Density and lattice parameter a of crystals of space group Pmn2_1 that contain antimony

Listed: density and lattice parameter a of 9 crystals of space group Pmn2_1 that contain antimony, computed with PBE in CP2K 2026.2. Mean atomic masses are taken from the formulas, not from the calculations.

| crystal | density (g/cm³) | mean atomic mass (u) | a (Å) |
|---|---|---|---|
| Al2SbAs | 3.9 | 62.66 | 4.240 |
| AlNi2Sb | 7.3 | 66.53 | 3.857 |
| AlCo2Sb | 7.7 | 66.65 | 3.987 |
| AlCu2Sb | 6.6 | 68.96 | 4.125 |
| CoSbS | 6.7 | 70.92 | 3.640 |
| Zr2AlSb | 6.4 | 82.80 | 4.118 |
| FeSbAs | 7.7 | 84.18 | 3.079 |
| InAlSb2 | 4.8 | 96.33 | 4.541 |
| GaPt2Sb | 12.9 | 145.41 | 3.883 |

The lattice parameter a ranges from 3.079 Å for FeSbAs to 4.541 Å for InAlSb2. A larger lattice parameter a mostly goes with a lower density here.

Against this trend, the density of AlCo2Sb (7.7 g/cm³) is higher than that of CoSbS (6.7 g/cm³), even though the lattice parameter a of AlCo2Sb (3.987 Å) is larger than that of CoSbS (3.640 Å). The mean lattice parameter a is 4.145 Å for the 6 crystals that contain aluminium and 3.534 Å for all others. With almost equal lattice parameter a, 3.857 Å for AlNi2Sb and 3.883 Å for GaPt2Sb, the two still differ clearly in density (7.3 g/cm³ and 12.9 g/cm³).